## Calculated density of states near the Fermi level and Fermi velocity for crystals with the Heusler structure

The density of states near the Fermi level and Fermi velocity given here for 12 crystals with the Heusler structure are results of r2SCAN calculations carried out with GPAW. Values of the mean atomic mass derive from the formula rather than from the calculations.

```
crystal  DOS within 0.2 eV of the Fermi level (states/eV per atom)  mean atomic mass (u)  mean Fermi velocity (×10⁵ m/s)
AlGaNi2                                                      0.408                 53.52                            7.40
ScGaCu2                                                      0.318                 60.44                            6.47
ZrAlCu2                                                      0.296                 61.32                            7.59
Co2RuSi                                                      0.502                 61.76                            5.15
LiMg2Hg                                                      0.241                 64.03                           11.64
Li2LaCd                                                      1.047                 66.30                            2.94
MgAlAg2                                                      0.197                 66.76                           13.73
LiSc2Pt                                                      0.754                 72.98                            2.28
CuPd2Ge                                                      0.413                 87.25                            8.04
Cu2AgSn                                                      0.207                 88.42                           13.00
LiTaRu2                                                      0.769                 97.51                            4.25
LiPt2Sn                                                      0.403                128.95                            8.66
```

A tendency is seen for the Fermi velocity to be lower in crystals whose density of states near the Fermi level is higher. This does not hold for CuPd2Ge and ScGaCu2. The density of states near the Fermi level of CuPd2Ge is higher, 0.413 states/eV per atom against 0.318 states/eV per atom, while its Fermi velocity is higher, 8.04 ×10⁵ m/s against 6.47 ×10⁵ m/s. A mean density of states near the Fermi level of 0.643 states/eV per atom is found for the 5 crystals that contain lithium, compared with 0.334 states/eV per atom for the rest. A density of states near the Fermi level of 1.047 states/eV per atom is calculated for Li2LaCd, the highest value in the table. The lowest, 0.197 states/eV per atom, belongs to MgAlAg2.